# Volume per atom, density, band gap and minimum optical phonon frequency computed for crystals of space group P-3m1 that contain antimony

The data set contains 12 crystals of space group P-3m1 that contain antimony. For each, the volume per atom, density, band gap and minimum optical phonon frequency were calculated with PBEsol, using Quantum ESPRESSO.

```
crystal     volume per atom (Å³)  density (g/cm³)  band gap (eV)  min. optical phonon at Γ (cm⁻¹)
SrCa2Sb2                   35.04             3.90           1.07                            74.47
CaMg2Sb2                   27.75             3.98           0.70                            77.97
BaCa2Sb2                   37.56             4.08           1.11                            71.75
Mg3Sb2                     25.74             4.08           0.21                            74.13
SrMg2Sb2                   29.52             4.27           0.88                            75.05
BaMg2Sb2                   31.63             4.51           0.81                            70.13
NaLi2LaSb2                 23.78             4.88           0.26                            91.45
LiSbTe2                    27.40             5.82           0.55                            72.78
BaSn2Sb2                   33.99             6.04           0.00                            36.67
SrCd2Sb2                   29.59             6.24           0.00                            42.47
CaHg2Sb2                   28.14             8.08           0.00                            28.20
CrPdSb2                    19.96             8.36           0.00                           123.81
```

Across the table, the band gap mostly falls as the density rises, though not in every case. The tendency does not hold for BaMg2Sb2 and Mg3Sb2. Although the density of BaMg2Sb2 is higher (4.51 g/cm³ compared with 4.08 g/cm³), its band gap, 0.81 eV, is larger than that of Mg3Sb2, 0.21 eV. Another exception is found for SrMg2Sb2 and CaMg2Sb2. Of the two, SrMg2Sb2 has the higher density, at 4.27 g/cm³ against 3.98 g/cm³, while its band gap (0.88 eV) is larger than that of CaMg2Sb2 (0.70 eV). Moving down the group does not give a uniform change in the band gap: CaMg2Sb2 0.70 eV, SrMg2Sb2 0.88 eV, BaMg2Sb2 0.81 eV.